Calculations with PBEsol, carried out in Quantum ESPRESSO, gave the maximum atomic spin moments of 11 crystals of three elements shown in the table. All crystal structures had been relaxed with PBE before these calculations. Unlike the other columns, the mean atomic mass was derived from the chemical formula rather than from the calculations.

| crystal | mean atomic mass (u) | max. spin moment of an atom (μB) |
|---|---|---|
| Mn3IrN (P-4m2) | 74.21 | 2.4 |
| TiVO4 (Pmmm) | 27.13 | 0.8 |
| Mn2FeTe3 (R32) | 91.42 | 3.6 |
| Al2CoO4 (spinel) | 25.27 | 2.4 |
| Ru8SiGe3 (P-6m2) | 87.88 | 0.8 |
| Mn2ZnSe4 (spinel) | 70.16 | 3.7 |
| CsFeTe2 (C2/c) | 110.99 | 3.0 |
| Co2Pt4Ge3 (Amm2) | 124.01 | 0.8 |
| Ni4HCl (P2/m) | 45.21 | 0.5 |
| TaNiO4 (Cmmm) | 50.61 | 0.9 |
| MnGeO3 (R3c) | 35.11 | 4.0 |

Within this table, the maximum atomic spin moment could not be predicted from the mean atomic mass.